### Density, bulk modulus, volume per atom and shear modulus of crystals of space group P1

Below, 8 crystals of space group P1 are listed together with their density, bulk modulus, volume per atom and shear modulus. All values were obtained from calculations with PET-OMat-S in UPET.

| crystal | density (g/cm³) | bulk modulus (GPa) | volume per atom (Å³) | shear modulus (GPa) |
|---|---|---|---|---|
| Zn2HgSe3 | 6.7 | 42.71 | 23.4 | 19.6 |
| YGa9In2N12 | 6.0 | 146.06 | 12.9 | 78.2 |
| ZnCd6HgSe8 | 5.6 | 45.51 | 29.2 | 16.1 |
| CuAg2HgAs2S6 | 5.1 | 32.30 | 22.4 | 14.3 |
| Ga4In2As3P3 | 4.7 | 61.04 | 24.1 | 36.1 |
| AlGa3Sb2P6 | 4.1 | 55.87 | 22.2 | 33.4 |
| Mg3ZnSi2Ge2N8 | 4.1 | 161.61 | 11.4 | 97.7 |
| Li6Sb2SeS5 | 2.9 | 19.57 | 21.2 | 17.9 |

Among the crystals listed, Mg3ZnSi2Ge2N8 has the highest shear modulus, at 97.7 GPa, and CuAg2HgAs2S6 the lowest, at 14.3 GPa. A general tendency is observed for the bulk modulus and the shear modulus to rise together. An exception is formed by ZnCd6HgSe8 and Zn2HgSe3: ZnCd6HgSe8 has the higher bulk modulus (45.51 GPa against 42.71 GPa), yet its shear modulus is lower (16.1 GPa against 19.6 GPa).